## Mean nearest-neighbour distance, density, formation energy and band gap of crystals of space group Cmcm that contain sulfur

For each of 8 crystals of space group Cmcm that contain sulfur, mean nearest-neighbour distance, density, formation energy and band gap are given. These were obtained with r2SCAN+rVV10, run in the unnamed code.

```
crystal,mean nearest-neighbour distance (Å),density (g/cm³),formation energy (eV/atom),band gap (eV)
SrNiS2O,2.215,4.5,-1.37,0.00
RbY2CuS4,2.586,4.1,-2.01,1.16
ZnS,2.418,4.4,-0.65,0.62
KY2CuS4,2.571,3.8,-2.01,1.14
SnS,2.574,5.2,-0.56,0.30
CdS,2.664,5.6,-0.66,0.77
CsY2CuS4,2.608,4.4,-2.00,1.21
NaY2CuS4,2.547,3.8,-1.95,1.13
```

Where the formation energy is higher, the band gap is usually smaller. Against this trend, the band gap of ZnS (0.62 eV) is larger than that of SrNiS2O (0.00 eV), even though the formation energy of ZnS (-0.65 eV/atom) is higher than that of SrNiS2O (-1.37 eV/atom). At 1.21 eV, the band gap of CsY2CuS4 is the largest in the table. The smallest is that of SrNiS2O, at 0.00 eV. The mean band gap is 1.16 eV for the 4 crystals that contain yttrium and 0.42 eV for all others. The band gap increases at each step down the group: NaY2CuS4 1.13 eV, KY2CuS4 1.14 eV, RbY2CuS4 1.16 eV, CsY2CuS4 1.21 eV.